Electron affinity, ionisation energy and band gap of films that contain gallium

The table lists the electron affinity, ionisation energy and band gap of 14 films that contain gallium, calculated with PBE+D4 in CP2K. The geometries come from an earlier relaxation with PBEsol.

| crystal | crystal structure | film | electron affinity (eV) | ionisation energy (eV) | band gap (eV) |
|---|---|---|---|---|---|
| Ga2O3(100) | C2/m | 11.9 Å | 4.8 | 7.0 | 2.24 |
| GaBP2(11-20) | P3m1 | 3.5 Å | 4.4 | 5.7 | 1.29 |
| AlGaPN(11-20) | P3m1 | 5.3 Å | 4.4 | 5.5 | 1.08 |
| Al3Ga2SbAs4(11-20) | R3m | 4.1 Å | 3.7 | 5.4 | 1.67 |
| GaP(110) | zinc blende | 9.6 Å | 4.4 | 5.3 | 0.94 |
| Ga2AsP(11-20) | P3m1 | 7.8 Å | 3.7 | 5.3 | 1.57 |
| Ga2PN(11-20) | R3m | 5.3 Å | 4.5 | 5.2 | 0.72 |
| Ga3In3As5P(100) | – | 12 Å, P at the surface | 4.2 | 5.1 | 0.95 |
| Ga3In3As5N(100) | – | 12 Å, N at the surface | 4.3 | 4.9 | 0.65 |
| GaIn2As2N(100) | Imm2 | 7.7 Å | 4.1 | 4.9 | 0.82 |
| GaB2As3(110) | Cmc2_1 | 10.7 Å | 3.8 | 4.7 | 0.87 |
| Ga2InSb2As(11-20) | P3m1 | 8.6 Å | 3.8 | 4.6 | 0.75 |
| AlGa3Sb4(010) | Cm | 10.8 Å | 4.0 | 4.5 | 0.49 |
| GaInSb2(11-20) | R3m | 8.9 Å | 3.8 | 4.5 | 0.67 |

Of all crystals listed, Ga2O3(100) has the largest band gap (2.24 eV), while AlGa3Sb4(010) has the smallest band gap (0.49 eV). In most cases, the crystals with the larger band gap also have the higher ionisation energy.

The tendency does not hold for GaB2As3(110) and Ga2PN(11-20). Although GaB2As3(110) has a larger band gap, 0.87 eV compared with 0.72 eV, its ionisation energy of 4.7 eV is lower than the 5.2 eV of Ga2PN(11-20). A mean band gap of 0.77 eV is found for the 5 crystals that contain indium, while the other crystals average 1.21 eV.